**Mean nearest-neighbour distance and effective electron mass for sheets that contain tellurium: calculated values**

Below, the mean nearest-neighbour distance and effective electron mass are listed for 7 sheets that contain tellurium. These values were obtained from calculations with LDA in GPAW 26.7.0.

| crystal | form | mean nearest-neighbour distance (Å) | electron mass (mₑ) |
|---|---|---|---|
| Sb2TeSe2 | single layer | 2.8668 | 0.103 |
| GeBi2Te3S | single layer | 2.8848 | 0.091 |
| In4TeSe2S | single layer | 2.5915 | 0.182 |
| InSiTe3 | single layer | 2.5472 | 0.291 |
| ScSnSbTe4 | single layer | 2.9395 | 0.157 |
| GaTe | 3 layers | 2.5245 | 0.248 |
| SnSb2Te4 | single layer | 3.0075 | 0.094 |

The largest effective electron mass in the table is found for InSiTe3 (0.291 mₑ), and the smallest for GeBi2Te3S (0.091 mₑ). A tendency can be seen for the effective electron mass to be smaller where the mean nearest-neighbour distance is larger. Against this tendency, InSiTe3 has a larger mean nearest-neighbour distance than GaTe (2.5472 Å against 2.5245 Å) and still a larger effective electron mass (0.291 mₑ against 0.248 mₑ). The 3 crystals that contain antimony have a mean effective electron mass of 0.118 mₑ, and the others one of 0.203 mₑ.